# Crystals that contain carbon: densities of states at the Fermi level

The table lists the densities of states at the Fermi level of 9 crystals that contain carbon, calculated with r2SCAN in VASP 6.6.1. All calculations use structures relaxed earlier with PBE. The mean atomic mass is not a calculated result but follows from the formula.

```
crystal     structure  DOS at the Fermi level (states/eV per atom)  mean atomic mass (u)
Si2C             C2/m                                         0.18                  22.7
TaW2MoCN3        P3m1                                         0.29                  87.3
Ni6Sn2C         P-62m                                         0.32                  66.8
Ti2TaMoCN3       P3m1                                         0.33                  53.3
TaCr2MoCN3       P3m1                                         0.38                  54.4
Ta3NbC4         Pm-3m                                         0.34                  85.5
ScNbC2           R-3m                                         0.14                  40.5
TaV2MoCN3        P3m1                                         0.26                  54.1
Si3C            P-4m2                                         0.07                  24.1
```

The highest density of states at the Fermi level belongs to TaCr2MoCN3, the lowest to Si3C. The mean atomic mass tends to be higher where the density of states at the Fermi level is higher. Compare TaCr2MoCN3 and TaW2MoCN3: the density of states at the Fermi level is 0.38 states/eV per atom against 0.29 states/eV per atom, the mean atomic mass 54.4 u against 87.3 u, so TaCr2MoCN3 combines a higher density of states at the Fermi level with a mean atomic mass that is lower. Mean density of states at the Fermi level: 0.32 states/eV per atom for the 5 crystals that contain tantalum, 0.18 states/eV per atom for the rest. Some of these crystals exist only on paper, and calculations of this kind cannot show whether all of them can be made.